# Formation energy, volume per atom and minimum optical phonon frequency of crystals that contain potassium

This table covers 17 crystals that contain potassium. For each crystal it gives the formation energy, volume per atom and minimum optical phonon frequency. The values come from calculations with MACE-MPA-0+D3(BJ) in MACE 0.3.16.

```
crystal     structure  formation energy (eV/atom)  volume per atom (Å³)  min. optical phonon at Γ (cm⁻¹)
KNO2             Imm2                      −1.176                18.767                             98.2
KNa2AgO2         I4mm                      −1.141                18.224                             95.0
KTiCuN2         P-4m2                      −0.608                15.639                             91.4
K2BrCl           R-3m                      −2.103                33.145                             83.8
KLiNb2O6           R3                      −2.608                12.665                             74.5
KScSn2O6         Amm2                      −2.188                13.563                             51.4
KHf2BiO6         Amm2                      −2.928                14.244                             41.5
KNaSeO4         P-3m1                      −1.579                15.388                            −26.6
K2Hg2SbAs       P-6m2                      −0.335                31.060                            −26.9
K2NaNb3Se9       P3m1                      −0.738                26.351                            −58.4
KYTi2O6          Amm2                      −3.214                11.795                            −63.3
KLaTi2O6        I-42m                      −3.248                11.853                            −65.6
KHf2TiO6         Amm2                      −3.140                13.854                            −72.3
KYTaInO6         P4mm                      −2.700                13.527                            −93.1
KYTi2O6         I-42m                      −3.188                11.435                           −134.1
KBaTiNbO6       F-43m                      −2.981                12.969                           −178.3
KScZr2O6       P4/mmm                      −3.003                13.846                           −315.5
```

- The volume per atom ranges from 11.435 Å³ for KYTi2O6 (I-42m) to 33.145 Å³ for K2BrCl.
- Crystals with a larger volume per atom mostly have a higher formation energy as well.
- Compare K2BrCl with KTiCuN2. K2BrCl has a volume per atom of 33.145 Å³, KTiCuN2 one of 15.639 Å³. Still, K2BrCl has a lower formation energy, with −2.103 eV/atom against −0.608 eV/atom.
- KHf2TiO6 and KLiNb2O6 also depart from the tendency: KHf2TiO6 has the larger volume per atom (13.854 Å³ against 12.665 Å³), yet its formation energy is lower (−3.140 eV/atom against −2.608 eV/atom).
- Split the table into two groups. The 13 crystals that contain oxygen have a mean volume per atom of 14.010 Å³. The rest have a mean of 26.549 Å³.

Check the phonon table for negative frequencies. Each one stands for an imaginary frequency. Their presence means that this form of the structure is not stable.